**Calculated surface energy, mean nearest-neighbour distance and density of states near the Fermi level for a set of films with (110) faces**

For 14 films with (110) faces, the surface energy, mean nearest-neighbour distance and density of states near the Fermi level given here were obtained from calculations with r2SCAN, performed in the unnamed plane-wave code.

| crystal | crystal structure | film | surface energy (J/m²) | mean nearest-neighbour distance (Å) | DOS within 0.2 eV of the Fermi level (states/eV per atom) |
|---|---|---|---|---|---|
| Ta8Co(110) | I4/mmm | 13.5 Å | 2.679 | 2.7287 | 0.901 |
| TaMoN(110) | P4/nmm | 6.5 Å | 2.593 | 2.1488 | 0.495 |
| MoB4(110) | Immm | 15.2 Å | 2.055 | 1.8388 | 0.180 |
| AlPd(110) | P2_13 | 13.7 Å | 1.854 | 2.5334 | 0.346 |
| TiAl(110) | P4/mmm | 16.0 Å | 1.787 | 2.7935 | 0.899 |
| WO2(110) | P4_2/mnm | 14.0 Å | 1.786 | 1.9541 | 0.336 |
| Ti2CN(110) | P4/mmm | 12.9 Å | 1.586 | 2.0924 | 0.302 |
| NiSi2(110) | fluorite | 13.5 Å | 1.232 | 2.2938 | 0.264 |
| ZrTiSi2Ge2(110) | F222 | 4.4 Å | 1.202 | 2.5466 | 0.428 |
| LaIrP(110) | I4_1md | 4.4 Å | 1.121 | 2.4552 | 0.581 |
| In2Ir(110) | antifluorite | 4.5 Å | 1.107 | 2.6446 | 0.575 |
| NiCuAgSn(110) | F-43m | 4.4 Å | 0.941 | 2.5820 | 0.577 |
| Ra(110) | bcc | 7.2 Å | 0.273 | 4.4438 | 1.202 |
| PaSO(110) | half-Heusler | 4.2 Å | -0.129 | 2.2556 | 1.704 |

The table shows a tendency for the density of states near the Fermi level to increase along with the mean nearest-neighbour distance, such that crystals with a larger mean nearest-neighbour distance mostly have a higher density of states near the Fermi level. One deviation concerns In2Ir(110) and PaSO(110). The mean nearest-neighbour distance is larger for In2Ir(110), at 2.6446 Å against 2.2556 Å, but the density of states near the Fermi level of In2Ir(110), 0.575 states/eV per atom, is lower than that of PaSO(110), 1.704 states/eV per atom. The density of states near the Fermi level ranges from 0.180 states/eV per atom for MoB4(110) to 1.704 states/eV per atom for PaSO(110). Although the mean nearest-neighbour distance of NiSi2(110) (2.2938 Å) is close to that of PaSO(110) (2.2556 Å), the two crystals differ markedly in density of states near the Fermi level: 0.264 states/eV per atom against 1.704 states/eV per atom.